# A computational survey of Young's modulus and mean nearest-neighbour distance in crystals that contain lithium

The table lists the Young's modulus and mean nearest-neighbour distance of 14 crystals that contain lithium, calculated at the PET-OMAD-S level with UPET. The mean atomic mass is fixed by the chemical formula and therefore does not depend on the calculations.

```
crystal                Young's modulus (GPa)  mean nearest-neighbour distance (Å)  mean atomic mass (u)
Li2TiMoO6 (R3)                           142                                 1.86                  25.4
Li2TiWO6 (R3)                            172                                 1.88                  34.2
Li2HF (C2/m)                             117                                 1.99                   8.5
LiGaSi (half-Heusler)                    102                                 2.53                  34.9
LiPd2Si (Heusler)                         96                                 2.54                  62.0
LiYAuP2 (Pmmm)                            99                                 2.54                  71.0
LiMgPt6 (P4/mmm)                         225                                 2.71                 150.2
Li2Au5 (C2/m)                             79                                 2.72                 142.7
LiIn2AgTe4 (I-4)                          37                                 2.74                 106.9
Li4AlAgSn2 (C2/m)                         45                                 2.75                  50.0
LiSc3Pd4 (Im-3m)                          79                                 2.78                  70.9
LiI (rock salt)                           37                                 2.95                  66.9
Li3Mg (Fm-3m)                             18                                 2.96                  11.3
LiMg3 (Fm-3m)                             39                                 3.02                  20.0
```

- The highest Young's modulus in the table, 225 GPa, belongs to LiMgPt6, and the lowest, 18 GPa, to Li3Mg.
- Crystals with a larger mean nearest-neighbour distance tend to have a lower Young's modulus.
- This tendency is not without exceptions. Although LiMgPt6 has the larger mean nearest-neighbour distance (2.71 Å against 1.99 Å for Li2HF), its Young's modulus of 225 GPa is higher than that of Li2HF, 117 GPa.
- LiMgPt6 and Li4AlAgSn2 are almost identical in mean nearest-neighbour distance, with 2.71 Å and 2.75 Å, but differ markedly in Young's modulus: 225 GPa against 45 GPa.